Calculated band gap, electron affinity and ionisation energy for films that contain titanium

The following 11 films that contain titanium were calculated with LDA. The program was CP2K 2026.2. The table shows their band gap, electron affinity and ionisation energy. A prior relaxation with PBEsol provided the crystal structures.

| crystal | crystal structure | film | band gap (eV) | electron affinity (eV) | ionisation energy (eV) |
|---|---|---|---|---|---|
| TiSiN2O(010) | Cc | 8.7 Å | 1.72 | 3.71 | 5.44 |
| Ti2N2O(010) | Cmc2_1 | 9.0 Å | 2.03 | 2.88 | 4.90 |
| Rb2TiCl6(111) | Fm-3m | 5.7 Å | 2.20 | 4.75 | 6.95 |
| KLaTi2O6(100) | I-42m | 8.2 Å | 2.27 | 4.14 | 6.41 |
| TiO2(100) | P4_2/mnm | 9.2 Å | 2.32 | 5.65 | 7.97 |
| TiGeO4(100) | Cmmm | 6.4 Å | 2.49 | 5.59 | 8.09 |
| ZrTiPb2O6(010) | Amm2 | 8.0 Å | 2.58 | 3.16 | 5.73 |
| La2MgTiO6(010) | P2_1/c | 8.4 Å | 3.00 | 3.18 | 6.18 |
| ZrTiO4(010) | Pc | 9.9 Å | 3.49 | 4.42 | 7.91 |
| KLaTiO4(100) | P4/nmm | 3.8 Å | 3.56 | 2.07 | 5.63 |
| TiGe2O6(001) | C2 | 17.3 Å | 3.81 | 4.68 | 8.50 |

Among these crystals, the ionisation energy of TiGe2O6(001) is highest, namely 8.50 eV. That of Ti2N2O(010) is lowest, namely 4.90 eV. On the whole, the electron affinity is larger where the ionisation energy is higher. This is a tendency, not a law. ZrTiPb2O6(010) is an exception. Its ionisation energy is higher than that of TiSiN2O(010) (5.73 eV against 5.44 eV). Yet its electron affinity, 3.16 eV, is smaller than that of TiSiN2O(010), 3.71 eV.